For 17 crystals of space group Cmmm, the formation energy and mean nearest-neighbour distance were calculated with PET-MAD-S 1.6, using UPET 0.3.1. The results are collected in the following table. The mean atomic mass was not a result of the calculations. It followed directly from the formula.

| crystal | mean atomic mass (u) | formation energy (eV/atom) | mean nearest-neighbour distance (Å) |
|---|---|---|---|
| Ta2Ag | 156.6 | 0.30 | 2.78 |
| Hg4Te3S | 152.2 | 0.12 | 2.86 |
| InCd | 113.6 | 0.02 | 3.22 |
| TaMo3 | 117.2 | -0.05 | 2.73 |
| TiMo | 71.9 | -0.10 | 2.68 |
| Nb3Pd | 96.3 | -0.14 | 2.77 |
| Ga4Te3S | 86.7 | -0.32 | 2.72 |
| GaIn3Se4 | 91.3 | -0.52 | 2.87 |
| GaIn3S4 | 67.8 | -0.56 | 2.74 |
| Mo2P3F3 | 42.7 | -0.88 | 2.14 |
| Zr2NbRuN4 | 54.1 | -1.10 | 2.22 |
| NbNF | 42.0 | -1.68 | 2.05 |
| Sc5InN6 | 35.3 | -1.84 | 2.23 |
| Cs4Br3Cl | 100.9 | -2.17 | 3.67 |
| ZnCdF4 | 42.3 | -2.53 | 2.06 |
| CaHgF4 | 52.8 | -2.87 | 2.26 |
| Mg3PbF8 | 36.0 | -3.33 | 2.13 |

The mean nearest-neighbour distance and the mean atomic mass went largely together: a larger mean nearest-neighbour distance usually came with a higher mean atomic mass. This did not hold for GaIn3Se4 and TaMo3. The mean nearest-neighbour distance of GaIn3Se4 was larger (2.87 Å against 2.73 Å), while its mean atomic mass was lower (91.3 u against 117.2 u). Of all the crystals listed, Cs4Br3Cl had the largest mean nearest-neighbour distance and NbNF the smallest.